### Calculated minimum direct gap, volume per atom and density of crystals of space group C2 that contain nitrogen

For 11 crystals of space group C2 that contain nitrogen, the minimum direct gap, volume per atom and density were calculated with PBEsol in Quantum ESPRESSO 7.5. The results follow.

```json
[
  {"crystal": "TaNb3N4", "minimum direct gap (eV)": 0.65, "volume per atom (Å³)": 10.66, "density (g/cm³)": 10.04},
  {"crystal": "Hf3Si3N8", "minimum direct gap (eV)": 1.79, "volume per atom (Å³)": 11.59, "density (g/cm³)": 7.49},
  {"crystal": "Al2In5N7", "minimum direct gap (eV)": 0.53, "volume per atom (Å³)": 13.79, "density (g/cm³)": 6.24},
  {"crystal": "Al2GaIn2N5", "minimum direct gap (eV)": 1.42, "volume per atom (Å³)": 12.42, "density (g/cm³)": 5.66},
  {"crystal": "HfSi3Ge2N8", "minimum direct gap (eV)": 1.94, "volume per atom (Å³)": 10.90, "density (g/cm³)": 5.66},
  {"crystal": "ZrSi2Ge3N8", "minimum direct gap (eV)": 1.76, "volume per atom (Å³)": 11.21, "density (g/cm³)": 5.05},
  {"crystal": "YSc2AlN4", "minimum direct gap (eV)": 0.28, "volume per atom (Å³)": 11.35, "density (g/cm³)": 4.79},
  {"crystal": "Zr3Si3N8", "minimum direct gap (eV)": 1.54, "volume per atom (Å³)": 11.76, "density (g/cm³)": 4.74},
  {"crystal": "Al4N3F3", "minimum direct gap (eV)": 3.14, "volume per atom (Å³)": 9.74, "density (g/cm³)": 3.53},
  {"crystal": "Al2B3N5", "minimum direct gap (eV)": 3.68, "volume per atom (Å³)": 7.54, "density (g/cm³)": 3.44},
  {"crystal": "AlBN2", "minimum direct gap (eV)": 2.62, "volume per atom (Å³)": 8.91, "density (g/cm³)": 3.07}
]
```

Crystals with a larger minimum direct gap tend to have a smaller volume per atom. The trend does not hold for Hf3Si3N8 against TaNb3N4. Although Hf3Si3N8 has a larger minimum direct gap, 1.79 eV compared with 0.65 eV, its volume per atom of 11.59 Å³ is larger than the 10.66 Å³ of TaNb3N4. Of all entries, Al2In5N7 has the largest volume per atom, at 13.79 Å³. Al2B3N5 has the smallest, at 7.54 Å³. Calculations of this kind do not show whether all of these crystals can be made. Some exist only on paper.